Bulk moduli for a set of crystals of two elements

For 13 crystals of two elements, the table shows the bulk moduli. These were obtained from r2SCAN+rVV10 calculations in the unnamed code. The mean atomic mass follows directly from the formula. No calculation is needed for it.

| crystal | bulk modulus (GPa) | mean atomic mass (u) |
|---|---|---|
| BeO (wurtzite) | 228 | 12.5 |
| Li2Se (antifluorite) | 36 | 31.0 |
| NiAl (CsCl type) | 180 | 42.8 |
| BaS3 (P-42_1m) | 42 | 58.4 |
| InN (wurtzite) | 144 | 64.4 |
| LiI (rock salt) | 23 | 66.9 |
| NdN (rock salt) | 142 | 79.1 |
| LaS (rock salt) | 87 | 85.5 |
| LuN (rock salt) | 190 | 94.5 |
| LaBr3 (P6_3/m) | 32 | 94.7 |
| LaSe (rock salt) | 76 | 108.9 |
| PdIn (CsCl type) | 141 | 110.6 |
| MoPt2 (Immm) | 304 | 162.0 |

The bulk modulus is highest for MoPt2, with 304 GPa. It is lowest for LiI, with 23 GPa. The mean atomic mass does not follow the bulk modulus in any clear way in this table. Among the crystals, 3 contain lanthanum. Their mean bulk modulus is 65 GPa, against 143 GPa for the rest.